Calculated minimum direct gaps of crystals that contain germanium

Calculated values of minimum direct gaps are reported here for 11 crystals that contain germanium. They were obtained with GPAW at the revPBE level. The structures employed here were taken from earlier relaxations performed with r2SCAN. The mean atomic mass requires no calculation, being determined by the composition of each crystal.

| crystal | structure | mean atomic mass (u) | minimum direct gap (eV) |
|---|---|---|---|
| CaGeO3 | R-3c | 32.1 | 3.120 |
| Si3GeO8 | C2/m | 23.7 | 4.082 |
| SiGeO4 | Fmmm | 27.5 | 4.249 |
| CaGaGeH | P3m1 | 45.9 | 1.036 |
| MgCdGePbO6 | R3 | 51.3 | 0.770 |
| Si3GeO8 | Fmm2 | 23.7 | 4.992 |
| MgHfCdGeO6 | R3 | 48.4 | 3.160 |
| HfSi2Ge4SnO16 | Cm | 37.5 | 2.031 |
| MgCdWGeO6 | R3 | 48.9 | 1.869 |
| WGeO4 | P2/c | 53.4 | 2.182 |
| WGeO4 | Pnna | 53.4 | 1.270 |

The minimum direct gap ranges from 0.770 eV for MgCdGePbO6 to 4.992 eV for Si3GeO8 (Fmm2). The minimum direct gap and the mean atomic mass are inversely correlated in this set: a larger minimum direct gap is mostly accompanied by a lower mean atomic mass. The trend does not hold for WGeO4 (P2/c) and CaGaGeH. The minimum direct gap is larger for WGeO4 (P2/c) (2.182 eV) than for CaGaGeH (1.036 eV), but the mean atomic mass of WGeO4 (P2/c), 53.4 u, is higher than the 45.9 u of CaGaGeH. Averaged over the 4 crystals that contain silicon, the minimum direct gap is 3.838 eV. For the other crystals the average is 1.915 eV. CaGeO3 and MgHfCdGeO6 have almost the same minimum direct gap (3.120 eV and 3.160 eV) but clearly different values of mean atomic mass (32.1 u and 48.4 u).